Calculated values: mean nearest-neighbour distance and Debye temperature of crystals of space group Pmma

For 17 crystals of space group Pmma, the table gives the mean nearest-neighbour distance and Debye temperature as calculated with SevenNet-l3i5 in SevenNet.

```
crystal	mean nearest-neighbour distance (Å)	elastic Debye temperature (K)
CaScAl4	2.880	425.12
YScAl4	2.866	410.80
PtW	2.754	256.79
CrFeTe2	2.718	258.09
GeSn	2.594	176.80
HfPdSi2	2.569	284.32
HfRuSi2	2.542	335.62
TaNbP2	2.515	285.60
SiSn	2.510	257.51
Fe2CoNi	2.462	425.88
Ni2CuGe2	2.438	328.71
HfCoSi2	2.435	375.37
TaNbC2	2.245	544.86
TaNbN2	2.225	560.75
WMoN2	2.188	499.26
Sr2SiGeO6	2.015	668.20
TiSiO4	1.689	465.53
```

A larger mean nearest-neighbour distance mostly goes with a lower Debye temperature. CaScAl4 runs against this tendency: its mean nearest-neighbour distance is larger than that of SiSn (2.880 Å vs. 2.510 Å), but its Debye temperature is higher (425.12 K vs. 257.51 K).